Listed here are 8 films that contain oxygen with their minimum direct gap and electron affinity, calculated with PBE in VASP.

| crystal | crystal structure | film | minimum direct gap (eV) | electron affinity (eV) |
|---|---|---|---|---|
| LaAgO2(11-20) | P6_3/mmc | 9.6 Å | 2.3 | 1.769 |
| MgBeO2(11-20) | P3m1 | 6.1 Å | 3.5 | 2.107 |
| HfSiO4(100) | I-4m2 | 7.5 Å | 3.6 | 2.792 |
| Mg3Zn2O5(0001) | – | 11 Å, Zn at the surface | 2.1 | 3.808 |
| MgZn3O4(010) | Cm | 6.6 Å | 1.8 | 4.144 |
| Mg2SnO4(100) | Pbam | 7.8 Å | 1.8 | 4.850 |
| Ga2O3(001) | C2/m | 22.9 Å | 0.9 | 5.867 |
| GeSnO4(100) | Pmn2_1 | 6.2 Å | 1.2 | 6.334 |

- The electron affinity ranges from 1.769 eV for LaAgO2(11-20) to 6.334 eV for GeSnO4(100).
- The minimum direct gap tends to be smaller in crystals whose electron affinity is larger.
- HfSiO4(100) and LaAgO2(11-20) go against this tendency. The electron affinity of HfSiO4(100) is larger (2.792 eV against 1.769 eV), yet its minimum direct gap is larger (3.6 eV against 2.3 eV).